The table lists effective hole mass, band gap and formation energy for 8 crystals of space group Cm. All values were calculated with PBE in VASP.

```
crystal	hole mass (mₑ)	band gap (eV)	formation energy (eV/atom)
Al5Ga3As7P	0.18	1.2	-0.444
AlIn3BP5	0.20	0.4	-0.182
AlB4SbAs4	0.24	0.6	0.081
Zn2Cd3HgS6	0.32	0.9	-0.582
Mg2Zn2TeSe3	0.33	1.4	-0.882
YSc2AlN4	0.48	0.4	-1.554
Al2Ga5InN8	0.59	1.6	-0.600
Ti2Pt2SeS7	1.41	0.4	-0.766
```

The band gap and the effective hole mass show no clear relation here.